Results for crystals that contain manganese: maximum atomic spin moment and volume per atom

The following table gives calculated values for 9 crystals that contain manganese: the maximum atomic spin moment and volume per atom, obtained with PBE+U in VASP. Unlike the other columns, the mean atomic mass comes from the formula alone and was not calculated.

| crystal | mean atomic mass (u) | max. spin moment of an atom (μB) | volume per atom (Å³) |
|---|---|---|---|
| Li2MnSeO6 (Pnn2) | 24.38 | 3.11 | 9.6 |
| NaCaMnF6 (C2/c) | 25.78 | 3.82 | 14.2 |
| Ca4Mn6MoO16 (Fmm2) | 31.18 | 3.72 | 16.0 |
| MnCr2NiO6 (R3) | 31.36 | 3.45 | 10.1 |
| BaNbMn4O8 (P4/m) | 41.28 | 4.09 | 13.0 |
| Cs4MnCu3F12 (Im-3m) | 50.26 | 4.51 | 15.8 |
| Cs2RbMnF6 (I4/mmm) | 52.02 | 3.82 | 20.7 |
| Cs2Mn2ZnO4 (C2/c) | 56.12 | 4.52 | 18.4 |
| MnTl4F7 (I-4m2) | 83.79 | 3.87 | 25.4 |

Crystals with a higher mean atomic mass tend to have a larger volume per atom as well, though not without exception. An exception can be seen in MnCr2NiO6 and NaCaMnF6. With a mean atomic mass of 31.36 u against 25.78 u, MnCr2NiO6 has the higher mean atomic mass, and still its volume per atom is smaller: 10.1 Å³ against 14.2 Å³ for NaCaMnF6.

The comparison of BaNbMn4O8 with Ca4Mn6MoO16 shows the same kind of departure. Although BaNbMn4O8 has a higher mean atomic mass than Ca4Mn6MoO16 (41.28 u versus 31.18 u), its volume per atom is smaller, 13.0 Å³ as opposed to 16.0 Å³. Among the crystals, 5 contain oxygen. Their mean volume per atom is 13.4 Å³, while the other crystals have a mean of 19.0 Å³. The volume per atom ranges from 9.6 Å³ for Li2MnSeO6 to 25.4 Å³ for MnTl4F7. Whether every crystal here can be made is not something these calculations answer, and some exist only on paper.